## Single layers: band gap and mean nearest-neighbour distance

Here is what I got for 7 single layers. The table lists their band gap and mean nearest-neighbour distance, all calculated with PBE+D3(BJ) in VASP.

```
crystal    band gap (eV)  mean nearest-neighbour distance (Å)
Mo3SnTe8            0.00                                2.778
VMo3Te7Se           0.00                                2.689
InBiS3              1.51                                2.670
Nb3Br8              0.00                                2.625
Hg2PBr              0.00                                2.578
PdPtAsI             0.00                                2.556
NiBr2               0.77                                2.533
```

I get the largest mean nearest-neighbour distance for Mo3SnTe8, 2.778 Å, and the smallest mean nearest-neighbour distance for NiBr2, 2.533 Å. In this set, the mean nearest-neighbour distance and the band gap don't seem to be connected in any obvious way.